# Computed band gap, electron affinity, surface energy and mean nearest-neighbour distance of films with (10-10) faces

We run r2SCAN+D3(BJ) calculations in the unnamed plane-wave code on 6 films with (10-10) faces and collect their band gap, electron affinity, surface energy and mean nearest-neighbour distance in the table below.

```
crystal            crystal structure    film  band gap (eV)  electron affinity (eV)  surface energy (J/m²)  mean nearest-neighbour distance (Å)
In6SbAs2P3(10-10)               P31m   6.5 Å           1.18                    4.20                   0.69                               2.5654
CdCN2(10-10)                    R-3m   6.1 Å           0.81                    4.59                   0.93                               1.4500
Li2SnF6(10-10)                 P-31m  17.5 Å           6.40                    2.94                   0.49                               1.9570
Mg2SnS3(10-10)                 P-3m1  16.4 Å           1.05                    2.89                   0.87                               2.5236
ScInN2(10-10)                   R-3m   3.8 Å           0.63                    3.81                   2.13                               2.1252
AlCuO2(10-10)               P6_3/mmc   4.9 Å           1.75                    3.04                   1.33                               1.8304
```

Li2SnF6(10-10) has the largest band gap in the table, 6.40 eV, and ScInN2(10-10) has the smallest, 0.63 eV. The table shows a clear tendency. Crystals whose surface energy is higher mostly have a band gap that is smaller. Not every pair follows it. AlCuO2(10-10) has a surface energy of 1.33 J/m² and Mg2SnS3(10-10) one of 0.87 J/m², but the band gap of AlCuO2(10-10) is 1.75 eV, which is larger than the 1.05 eV of Mg2SnS3(10-10).